**Computed change in volume per atom and maximum atomic spin moment in point defects in crystals that contain nickel**

Here are the change in volume per atom and maximum atomic spin moment I got for 13 point defects in crystals that contain nickel. All values were calculated in the unnamed plane-wave code with r2SCAN.

| crystal | crystal structure | defect | change in volume (%) | max. spin moment of an atom (μB) |
|---|---|---|---|---|
| NiMoO4 | P2/c | Al-doped, cell of 24 atoms | -1.80 | 1.580 |
| SrNi4O8 | R-3m | 6.25% Co | -0.73 | 1.657 |
| FeCo4Ni4 | I4/mmm | Pt-doped, cell of 27 atoms | 2.11 | 3.033 |
| Co5Ni4 | I4/mmm | Au-doped, cell of 27 atoms | 2.57 | 1.987 |
| CoNiB | Ima2 | 12.5% Mn | 1.17 | 3.071 |
| Ni3Pt | Cu3Au type | Fe-doped, cell of 32 atoms | 0.32 | 3.280 |
| Ni2SiO4 | spinel | Cl-doped, cell of 28 atoms | 5.10 | 1.659 |
| NiO | R-3m | Si-doped, cell of 64 atoms | 1.49 | 1.600 |
| Mn2Fe3Ni7 | Fmmm | 14.3% Ag | 5.43 | 3.680 |
| Ni | fcc | Nb-doped, cell of 27 atoms | 2.53 | 0.848 |
| Ni2Ge | P6_3/mmc | Fe-doped, cell of 36 atoms | 0.36 | 2.153 |
| FeNi | C2 | 5.56% Co | -0.23 | 3.017 |
| Mg4NiO5 | C2/m | Fe-doped, cell of 50 atoms | 0.47 | 3.518 |

The maximum atomic spin moment did not follow the change in volume per atom in any clear way here. The change in volume per atom ranged from -1.80 % for Al-doped NiMoO4 up to 5.43 % for Mn2Fe3Ni7 with 14.3% Ag. Similar change in volume per atom did not mean similar maximum atomic spin moment here: Au-doped Co5Ni4 and Nb-doped Ni had 2.57 % and 2.53 %, but 1.987 μB and 0.848 μB.